Minimum direct gap, maximum zone-centre phonon frequency without LO shift and minimum optical phonon frequency across crystals of space group R-3

This table gives minimum direct gap, maximum zone-centre phonon frequency without LO shift and minimum optical phonon frequency for 6 crystals of space group R-3. Calculations done in VASP at the HSE06+D3 level. Not computed: mean atomic mass. It is fixed by the formula.

| crystal | minimum direct gap (eV) | max. phonon at Γ, no LO shift (cm⁻¹) | min. optical phonon at Γ (cm⁻¹) | mean atomic mass (u) |
|---|---|---|---|---|
| S | 3.5 | 497.87 | 65.8 | 32.1 |
| AsCl3 | 5.1 | 412.56 | 29.3 | 45.3 |
| Cu2GeCl6 | 2.1 | 305.94 | 47.1 | 45.8 |
| ZrCu2Cl6 | 3.2 | 326.59 | 49.5 | 47.9 |
| Cu2SnCl6 | 2.3 | 303.23 | 59.5 | 50.9 |
| Se | 2.6 | 265.50 | 60.1 | 79.0 |

- Where the minimum direct gap is larger, the maximum zone-centre phonon frequency without LO shift is mostly higher as well.
- Se and Cu2GeCl6 go against this. Minimum direct gap: 2.6 eV for Se, 2.1 eV for Cu2GeCl6. Maximum zone-centre phonon frequency without LO shift: 265.50 cm⁻¹ for Se, 305.94 cm⁻¹ for Cu2GeCl6. So Se has the larger minimum direct gap but the lower maximum zone-centre phonon frequency without LO shift.
- The 3 crystals that contain copper average 2.5 eV in minimum direct gap. The others average 3.7 eV.
- Largest value of minimum direct gap is for AsCl3 (5.1 eV). Smallest is for Cu2GeCl6 (2.1 eV).